Using VASP, the density and volume per atom of 13 crystals that contain antimony were calculated with PBE. The results are tabulated below.

\begin{tabular}{lrrr}
\hline
crystal & structure & density (g/cm³) & volume per atom (Å³) \\
\hline
Na2SbH2Br & Pm & 3.1 & 22.63 \\
Al3Ga2SbAs4 & R3m & 4.3 & 24.93 \\
Cs12BiSb3 & Pm-3m & 4.3 & 51.77 \\
AlGaBSb3 & P3m1 & 5.0 & 26.08 \\
Al2In6Sb5As3 & C2 & 5.1 & 32.15 \\
ZnCdSn2Sb4 & I-42m & 5.5 & 34.35 \\
Ba3InCdSb4 & Cm & 5.7 & 36.51 \\
B4Sb3As & P-43m & 5.8 & 17.25 \\
InB2Sb3 & P3m1 & 5.9 & 23.52 \\
BSb & wurtzite & 6.0 & 18.35 \\
LiAg2Sb & Heusler & 7.4 & 19.39 \\
InNi2Sb & Pmn2\_1 & 8.6 & 17.16 \\
InPt6Sb & P4/mmm & 17.4 & 16.77 \\
\hline
\end{tabular}

Crystals with a higher density mostly have a smaller volume per atom. One exception is given by Ba3InCdSb4 and Na2SbH2Br, with values of density of 5.7 g/cm³ and 3.1 g/cm³ and values of volume per atom of 36.51 Å³ and 22.63 Å³. Here the crystal with the higher density, Ba3InCdSb4, has the larger volume per atom. Although more room is taken up per atom in Ba3InCdSb4 than in Na2SbH2Br, Ba3InCdSb4 is the denser crystal. Its atoms are heavier on average (125.14 u against 41.61 u), and density is the mean atomic mass divided by the volume per atom. The 5 crystals that contain indium have a mean density of 8.5 g/cm³, against 5.2 g/cm³ for the remaining crystals. Values of volume per atom of 36.51 Å³ for Ba3InCdSb4 and 17.25 Å³ for B4Sb3As are found, despite nearly equal values of density of 5.7 g/cm³ and 5.8 g/cm³. At the top of the range in density stands InPt6Sb with 17.4 g/cm³. At the bottom stands Na2SbH2Br with 3.1 g/cm³.